Calculations with PBEsol in VASP provide the elastic constant C11, mean nearest-neighbour distance and c-axis product of resistivity and mean free path of the 7 crystals of space group P-3m1 that contain silver gathered in the table below.

```
crystal  C11 (GPa)  mean nearest-neighbour distance (Å)  c-axis product of resistivity and mean free path (×10⁻¹⁶ Ω m²)
Ga3Ag2       85.27                               2.6346                                                            8.27
In2CuAg      82.99                               2.6634                                                            8.81
Ag2AuSn     119.73                               2.8654                                                           10.29
CdAg2Au     156.45                               2.8867                                                           10.51
NiCu2Ag     252.22                               2.5082                                                           10.66
AlCu2Ag     181.02                               2.5867                                                           11.64
CuAgGe2     124.62                               2.5075                                                           12.64
```

Of the crystals listed, CuAgGe2 has the largest c-axis product of resistivity and mean free path, 12.64 ×10⁻¹⁶ Ω m², and Ga3Ag2 the smallest, at 8.27 ×10⁻¹⁶ Ω m². The c-axis product of resistivity and mean free path and the elastic constant C11 tend to go together: where the c-axis product of resistivity and mean free path is larger, the elastic constant C11 is mostly higher as well. Compare CuAgGe2 and NiCu2Ag. Although the c-axis product of resistivity and mean free path of CuAgGe2 is larger (12.64 ×10⁻¹⁶ Ω m² against 10.66 ×10⁻¹⁶ Ω m²), its elastic constant C11 (124.62 GPa) is lower than the 252.22 GPa of NiCu2Ag. CdAg2Au, with a c-axis product of resistivity and mean free path of 10.51 ×10⁻¹⁶ Ω m², and NiCu2Ag, with 10.66 ×10⁻¹⁶ Ω m², are hardly to be told apart by this measure, but their elastic constants C11, 156.45 GPa and 252.22 GPa, are clearly different.